Results for crystals that contain arsenic: minimum direct gaps

The following table contains calculated minimum direct gaps for 9 crystals that contain arsenic. The calculations were done with PBE in Quantum ESPRESSO 7.5. I derived the mean atomic mass from the chemical formula, not from the calculations.

```
crystal               minimum direct gap (eV)  mean atomic mass (u)
Li3ScMo2As2O14 (P-1)                      2.9                    29
SbAsTe2S (C2/m)                           0.4                    97
AsH4F (P6_3mc)                            4.9                    16
Al4Ga3As7 (R3m)                           0.8                    60
Ga3AsP2 (P3m1)                            0.9                    58
La2AsN (P3m1)                             1.3                    92
Ga3InAsP3 (P3m1)                          0.6                    61
Al5AsP4 (R3m)                             2.3                    33
AlGa7As7P (Cm)                            0.4                    67
```

Of the crystals in the table, 4 contain gallium. Their mean minimum direct gap is 0.7 eV, while that of the others is 2.4 eV. In general, the minimum direct gap is smaller where the mean atomic mass is higher, though not in every case. The tendency does not hold for La2AsN and Al4Ga3As7. The mean atomic mass of La2AsN is higher (92 u, against 60 u for Al4Ga3As7). Its minimum direct gap is larger (1.3 eV, against 0.8 eV).